Listed below are the band gaps of 7 crystals that contain oxygen, as calculated with PBE+SOC in SIESTA 5.4.2. For the crystal structures, a prior relaxation with PBEsol was used. The column for mean atomic mass comes straight from the formula of each crystal, not from the calculations.

| crystal | structure | band gap (eV) | mean atomic mass (u) |
|---|---|---|---|
| InAgO2 | R-3m | 0.33 | 63.7 |
| KAlO2 | Fd-3m | 3.04 | 24.5 |
| TiSi2O6 | C2 | 4.25 | 22.2 |
| Si3GeO8 | C2 | 4.83 | 23.7 |
| Rb2O | antifluorite | 1.67 | 62.3 |
| RbAlO2 | Fd-3m | 3.51 | 36.1 |
| Bi2SO2 | I4/mmm | 0.58 | 96.4 |

The largest band gap in the table belongs to Si3GeO8, at 4.83 eV, and the smallest to InAgO2, at 0.33 eV. As a tendency, band gap drops as mean atomic mass grows. Entries with a higher mean atomic mass generally show a smaller band gap. For Si3GeO8 and TiSi2O6 the tendency is reversed: mean atomic mass 23.7 u against 22.2 u, band gap 4.83 eV against 4.25 eV, so Si3GeO8 has the higher mean atomic mass but the larger band gap.